### Table of mean nearest-neighbour distance, band gap, Fermi velocity and density of states near the Fermi level for crystals of space group F-43m

We look at 6 crystals of space group F-43m. The table gives their mean nearest-neighbour distance, band gap, Fermi velocity and density of states near the Fermi level. The values were calculated in GPAW with rSCAN.

\begin{tabular}{lrrrr}
\hline
crystal & mean nearest-neighbour distance (Å) & band gap (eV) & mean Fermi velocity (×10⁵ m/s) & DOS within 0.2 eV of the Fermi level (states/eV per atom) \\
\hline
Li2AlAg & 2.720 & 0.000 & 10.49 & 0.3 \\
Li2AlRh & 2.587 & 0.000 & 8.16 & 0.3 \\
Li2AlPt & 2.611 & 0.000 & 9.06 & 0.3 \\
Mg2CuGe & 2.809 & 0.000 & 9.44 & 0.4 \\
Mg2AgGe & 2.915 & 0.000 & 8.67 & 0.5 \\
Mg2AuGe & 2.894 & 0.000 & 8.39 & 0.5 \\
\hline
\end{tabular}

Mg2AgGe has the largest mean nearest-neighbour distance in the table, 2.915 Å. The smallest mean nearest-neighbour distance belongs to Li2AlRh, with 2.587 Å. Sort the crystals by mean nearest-neighbour distance. The density of states near the Fermi level then mostly grows as well. So a larger mean nearest-neighbour distance tends to mean a higher density of states near the Fermi level. In the series Mg2CuGe 2.809 Å, Mg2AgGe 2.915 Å, Mg2AuGe 2.894 Å, one element moves down its group. The mean nearest-neighbour distance shows no steady rise or fall.